### Computed band gap and electron affinity of films with (100) faces

The table below lists the band gap and electron affinity of 9 films with (100) faces, calculated with LDA in SIESTA. All calculations used structures previously relaxed at the PBEsol level.

```
crystal          crystal structure             film  band gap (eV)  electron affinity (eV)
MgZnO2(100)                   Pmmn            6.0 Å            1.0                   3.850
Zn3Hg2Te5(100)               I-4m2            8.8 Å            1.2                   3.900
Si5Ge(100)                   I-4m2  3.9 Å, H-capped            2.0                   3.079
Sc3In2N5(100)                 C2/m           14.0 Å            0.4                   3.556
AlGaInAs3(100)                Imm2            6.2 Å            0.2                   4.944
InAlN2(100)                 Pna2_1           11.4 Å            1.1                   4.462
AlGa4As3P2(100)              I-4m2            5.9 Å            0.2                   5.130
In3AsN2(100)                  Imm2            5.6 Å            0.6                   4.534
Al5As4P(100)                 I-4m2            4.0 Å            1.9                   3.734
```

As a rule, where the electron affinity was larger, the band gap was smaller. Zn3Hg2Te5(100) and Sc3In2N5(100) went against this trend. Zn3Hg2Te5(100) had the larger electron affinity of the two (3.900 eV against 3.556 eV), yet its band gap was larger: 1.2 eV against 0.4 eV.